Calculated mean nearest-neighbour distance and elastic constant C11 of crystals of space group P-43m

Calculations with PET-MAD-S 1.6 in UPET 0.3.1 gave the mean nearest-neighbour distance and elastic constant C11 of 13 crystals of space group P-43m, which are collected in this table.

```
crystal,mean nearest-neighbour distance (Å),C11 (GPa)
Mg4SnN4,2.081,235.16
Nb4Ge3C,2.235,111.51
Zn3As2P4,2.430,104.02
Al4SbP3,2.430,105.17
Zn3CdSe4,2.487,78.57
BaNaGa3P4,2.556,63.07
Ti4PdPt3Ge4,2.566,202.59
Hf4PdPt3Ge4,2.642,198.69
Al3GaSb4,2.673,73.77
Y4P2S3,2.674,91.71
In4SbAs3,2.676,70.66
K4SnS4,2.766,39.55
Rb4SnS4,2.832,37.91
```

In most cases, a higher elastic constant C11 went with a smaller mean nearest-neighbour distance. Y4P2S3 and BaNaGa3P4 went against this. With an elastic constant C11 of 91.71 GPa, Y4P2S3 exceeded BaNaGa3P4, at 63.07 GPa, yet the mean nearest-neighbour distance of Y4P2S3 was 2.674 Å and thus larger than the 2.556 Å of BaNaGa3P4.